## Calculated values: band gap and electron affinity of single layers that contain tellurium

The table lists band gap and electron affinity for 10 single layers that contain tellurium. All values were calculated with LDA in SIESTA 5.4.2.

```
crystal    band gap (eV)  electron affinity (eV)
BaBi2Te4            1.16                    4.67
As2Te3              0.69                    4.21
InTe                1.73                    3.82
Al4Te2SeS           1.62                    4.06
NaSbTeSe            0.32                    4.62
Bi2TeSe2            1.10                    5.02
SnBi2Te4            0.79                    4.52
GaGeTe              1.01                    4.05
SnSb2Te4            0.66                    4.36
PbBi2Te4            1.06                    4.49
```

The band gap is largest for InTe (1.73 eV) and smallest for NaSbTeSe (0.32 eV). The electron affinity does not follow the band gap in any clear way.